This table covers 12 crystals with the rock-salt structure. Their elastic constant C12 and mean nearest-neighbour distance were obtained from calculations with PET-OMAD-S in UPET. The mean atomic mass is given by the composition alone and requires no calculation of the crystal.

| crystal | C12 (GPa) | mean atomic mass (u) | mean nearest-neighbour distance (Å) |
|---|---|---|---|
| LuBi | 39 | 192 | 3.1012 |
| GeSe | 21 | 76 | 2.7806 |
| BeO | 174 | 13 | 1.8106 |
| InP | 35 | 73 | 2.7308 |
| TiP | 53 | 39 | 2.4645 |
| ZnS | 56 | 49 | 2.5090 |
| PdSe | 56 | 93 | 2.5957 |
| YP | 30 | 60 | 2.8014 |
| TiSi | 30 | 38 | 2.5133 |
| CsI | 3 | 130 | 3.8156 |
| AlAs | 41 | 51 | 2.6212 |
| SiGe | 32 | 50 | 2.5848 |

On the whole, the elastic constant C12 falls as the mean nearest-neighbour distance rises, though the trend admits exceptions. One departure from the trend concerns LuBi and TiSi. The mean nearest-neighbour distance is 3.1012 Å for LuBi and 2.5133 Å for TiSi, while the elastic constant C12 is 39 GPa and 30 GPa respectively, so the elastic constant C12 of LuBi is higher. BeO shows the highest elastic constant C12 in the table (174 GPa), while CsI shows the lowest elastic constant C12 (3 GPa).